For 7 crystals of space group P4/mbm that contain nickel I calculated the lattice parameter c, volume per atom and density with PET-OMat-S, using UPET 0.3.1. The results are in the table.

| crystal | c (Å) | volume per atom (Å³) | density (g/cm³) |
|---|---|---|---|
| Sc2InNi2 | 3.344 | 17.18 | 6.2 |
| Sc2Ni2Sn | 3.383 | 17.08 | 6.3 |
| La2InNi2 | 3.816 | 22.73 | 7.5 |
| La2Ni2Sn | 3.857 | 22.52 | 7.6 |
| Zr2InNi2 | 3.332 | 17.32 | 8.0 |
| Hf2AlNi2 | 3.264 | 15.96 | 10.4 |
| Mg2NiIr5B2 | 2.917 | 12.87 | 14.1 |

There was a general tendency for a larger lattice parameter c to go with a larger volume per atom. One exception was Sc2Ni2Sn: its lattice parameter c was larger than that of Zr2InNi2 (3.383 Å against 3.332 Å), yet its volume per atom was smaller (17.08 Å³ against 17.32 Å³). Of all the crystals in the table, La2Ni2Sn came out with the largest lattice parameter c, 3.857 Å, while Mg2NiIr5B2 came out with the smallest lattice parameter c, 2.917 Å.